Table of substitution energy and gap between filled and empty levels for point defects in crystals that contain strontium

The table lists substitution energy and gap between filled and empty levels for 10 point defects in crystals that contain strontium, calculated with HSE06 in the unnamed plane-wave code.

| crystal | crystal structure | defect | substitution energy (eV) | gap between filled and empty levels (eV) |
|---|---|---|---|---|
| SrBi2O6 | P-31m | Se-doped, cell of 27 atoms | 2.23 | 1.6 |
| Sr2ZnSb2 | Ibam | Sn-doped, cell of 30 atoms | 1.65 | 0.0 |
| SrSiO3 | cubic perovskite | Ba-doped, cell of 40 atoms | 1.45 | 4.6 |
| SrAgBiSe3 | P2_1/m | Sb-doped, cell of 24 atoms | 0.48 | 1.4 |
| SrTiO3 | I4/mcm | Rh-doped, cell of 40 atoms | 8.04 | 2.8 |
| SrGa2Te4 | Cccm | Ba-doped, cell of 28 atoms | -0.41 | 1.2 |
| SrSnO3 | Imma | V-doped, cell of 30 atoms | -2.75 | 3.0 |
| SrCa4O5 | C2/m | S-doped, cell of 30 atoms | 2.86 | 4.7 |
| Sr3V2O8 | R-3m | S-doped, cell of 52 atoms | 2.99 | 4.5 |
| SrSc2O4 | Cmcm | K-doped, cell of 42 atoms | 4.99 | 1.0 |

Of all entries, S-doped SrCa4O5 has the largest gap between filled and empty levels, 4.7 eV, and Sn-doped Sr2ZnSb2 the smallest gap between filled and empty levels, 0.0 eV. A relation between substitution energy and gap between filled and empty levels cannot be made out from these values. Mean gap between filled and empty levels: 3.2 eV for the 7 crystals that contain oxygen, 0.9 eV for the rest.

Defect energies are for neutral defects, with atoms exchanged with the pure elements.